### Summary of Young's modulus, mean nearest-neighbour distance and Poisson's ratio for crystals of space group C2 that contain selenium

For 9 crystals of space group C2 that contain selenium, the Young's modulus, mean nearest-neighbour distance and Poisson's ratio were calculated with PET-OMat-S+D3(BJ), using UPET 0.3.1, and are summarised in the table.

```
crystal      Young's modulus (GPa)  mean nearest-neighbour distance (Å)  Poisson's ratio
Mg2Cd2HgSe5                   39.0                                 2.59           0.3671
ZnIn4CdSe8                    42.9                                 2.57           0.2864
Se2S                          28.4                                 2.26           0.2752
Al3GaCd2Se8                   52.6                                 2.44           0.2721
AlGa3Cd2Se8                   51.9                                 2.46           0.2721
TeSe11                        37.1                                 2.46           0.2605
ZnGa4CdSe8                    58.1                                 2.45           0.2588
SeS5                          25.8                                 2.10           0.2345
SeS2                          29.9                                 2.13           0.2234
```

On the whole, the mean nearest-neighbour distance is larger where the Poisson's ratio is higher, although the tendency is not strict. One departure from this is found for Se2S compared with TeSe11. The Poisson's ratio is higher for Se2S (0.2752 against 0.2605), but the mean nearest-neighbour distance is smaller (2.26 Å against 2.46 Å).